## Results for crystals that contain potassium: maximum zone-centre phonon frequency without LO shift, mean nearest-neighbour distance and minimum optical phonon frequency

The table lists the calculated maximum zone-centre phonon frequency without LO shift, mean nearest-neighbour distance and minimum optical phonon frequency of 9 crystals that contain potassium. All values were obtained with r2SCAN in GPAW 26.7.0.

```
crystal            max. phonon at Γ, no LO shift (cm⁻¹)  mean nearest-neighbour distance (Å)  min. optical phonon at Γ (cm⁻¹)
KCuH3 (I4/mcm)                                     1585                                1.827                           -373.0
KAg2PS4 (I-42m)                                     523                                2.337                             34.9
K2CdSiS4 (I-42m)                                    519                                2.423                             47.1
KNaAl2Ge2 (P4mm)                                    338                                2.816                             67.4
KMgP (P4/nmm)                                       348                                2.888                            108.0
KLiTe2 (P6_3/mmc)                                   200                                3.034                            -40.6
KNaSe (P4/nmm)                                      195                                3.090                             86.6
KMgSb (P4/nmm)                                      270                                3.154                             80.1
K2IBr (P4/mmm)                                      139                                3.437                             28.0
```

The largest mean nearest-neighbour distance in the table is found for K2IBr, at 3.437 Å, and the smallest for KCuH3, at 1.827 Å. In general, a larger mean nearest-neighbour distance is accompanied by a lower maximum zone-centre phonon frequency without LO shift. An exception to this trend is KMgP: its mean nearest-neighbour distance is larger than that of KNaAl2Ge2 (2.888 Å vs 2.816 Å), yet its maximum zone-centre phonon frequency without LO shift is higher (348 cm⁻¹ vs 338 cm⁻¹). By convention, imaginary phonon frequencies are reported as negative values in the table. Any such value indicates that the structure is unstable in the form considered.